**Table of densities of states near the Fermi level for crystals that contain lithium**

I calculated the densities of states near the Fermi level of 7 crystals that contain lithium with optB86b-vdW, using VASP 6.6.1, and put the results in the table below. The crystal structures come from a prior r2SCAN relaxation. The mean atomic mass in the table is taken from the formula and is not a calculation result.

| crystal | structure | DOS within 0.2 eV of the Fermi level (states/eV per atom) | mean atomic mass (u) |
|---|---|---|---|
| LiScGe | P6_3mc | 0.230 | 41.5 |
| LiZn3 | P6_3/mmc | 0.249 | 50.8 |
| LiIn | CsCl type | 0.304 | 60.9 |
| LiBi | P4/mmm | 0.330 | 108.0 |
| LiAuSn2 | P-3m1 | 0.357 | 110.3 |
| LiGa2Ir | Heusler | 0.396 | 84.7 |
| Sr2LiPt | R3m | 0.657 | 94.3 |

As a rough trend, the entries with a higher mean atomic mass also have a higher density of states near the Fermi level. I'd point to LiBi and LiGa2Ir as one exception. The mean atomic mass is 108.0 u for LiBi and 84.7 u for LiGa2Ir, while the density of states near the Fermi level is 0.330 states/eV per atom for LiBi and 0.396 states/eV per atom for LiGa2Ir, so the density of states near the Fermi level of LiBi is lower despite its higher mean atomic mass. Of all the entries, Sr2LiPt comes out with the highest density of states near the Fermi level (0.657 states/eV per atom), while the lowest density of states near the Fermi level belongs to LiScGe (0.230 states/eV per atom).